Density and mean nearest-neighbour distance for a set of crystals of space group I4/mmm

The values in the table below are the density and mean nearest-neighbour distance of 7 crystals of space group I4/mmm, calculated with PET-OMat-S using UPET. The mean atomic mass in the table is not a result of the calculations but follows directly from the formula.

```json
[
  {"crystal": "Mg4CuSe5", "density (g/cm³)": 4.579, "mean nearest-neighbour distance (Å)": 2.68, "mean atomic mass (u)": 55.56},
  {"crystal": "GdC2", "density (g/cm³)": 6.876, "mean nearest-neighbour distance (Å)": 1.70, "mean atomic mass (u)": 60.42},
  {"crystal": "Li2PtH2", "density (g/cm³)": 6.980, "mean nearest-neighbour distance (Å)": 1.82, "mean atomic mass (u)": 42.20},
  {"crystal": "YRh2Si2", "density (g/cm³)": 7.074, "mean nearest-neighbour distance (Å)": 2.54, "mean atomic mass (u)": 70.18},
  {"crystal": "SrVBi2", "density (g/cm³)": 7.582, "mean nearest-neighbour distance (Å)": 3.12, "mean atomic mass (u)": 139.13},
  {"crystal": "Ag", "density (g/cm³)": 9.998, "mean nearest-neighbour distance (Å)": 2.86, "mean atomic mass (u)": 107.87},
  {"crystal": "Hf4C3", "density (g/cm³)": 12.487, "mean nearest-neighbour distance (Å)": 2.28, "mean atomic mass (u)": 107.14}
]
```

No crystal in the table has a mean nearest-neighbour distance above that of SrVBi2, which is 3.12 Å, or below that of GdC2, which is 1.70 Å. The mean nearest-neighbour distance and the mean atomic mass broadly go together here, so that a larger mean nearest-neighbour distance usually comes with a higher mean atomic mass. An example that does not follow the pattern is Mg4CuSe5, whose mean nearest-neighbour distance of 2.68 Å exceeds the 2.28 Å of Hf4C3, while the mean atomic mass of Mg4CuSe5 (55.56 u) is lower than that of Hf4C3 (107.14 u).